Crystals that contain oxygen: effective electron mass, band gap and Young's modulus

For this table I ran SIESTA 5.4.2 with RPBE on 9 crystals that contain oxygen and took their effective electron mass, band gap and Young's modulus from the output.

| crystal | electron mass (mₑ) | band gap (eV) | Young's modulus (GPa) |
|---|---|---|---|
| Al2O3 (R-3c) | 0.4 | 5.71 | 360.37 |
| ScInO3 (R32) | 0.3 | 2.60 | 164.31 |
| ScGaCu2O4 (P-3m1) | 0.5 | 0.78 | 119.19 |
| Ba2Hf2S3O3 (Fmmm) | 0.3 | 0.88 | 157.61 |
| MgZnCd2O4 (Pm) | 0.2 | 0.74 | 76.37 |
| ScAlO3 (R3c) | 3.3 | 4.64 | 247.14 |
| BaSrHfTiO6 (F-43m) | 0.7 | 2.37 | 238.16 |
| Sc3AlO6 (R3) | 2.6 | 4.30 | 216.03 |
| Cs2TaNbO6 (P4/mmm) | 0.4 | 1.26 | 262.32 |

Where the Young's modulus is higher, the band gap is mostly larger as well. An exception I noticed is Cs2TaNbO6: its Young's modulus of 262.32 GPa is above the 216.03 GPa of Sc3AlO6, but its band gap, 1.26 eV, is smaller than the 4.30 eV I get for Sc3AlO6. The Young's modulus ranges from 76.37 GPa for MgZnCd2O4 up to 360.37 GPa for Al2O3. Among the 3 crystals that contain aluminium, the mean Young's modulus is 274.51 GPa, compared with 169.66 GPa for the remaining ones. These results don't show which of the crystals can be made. Some of them exist only on paper.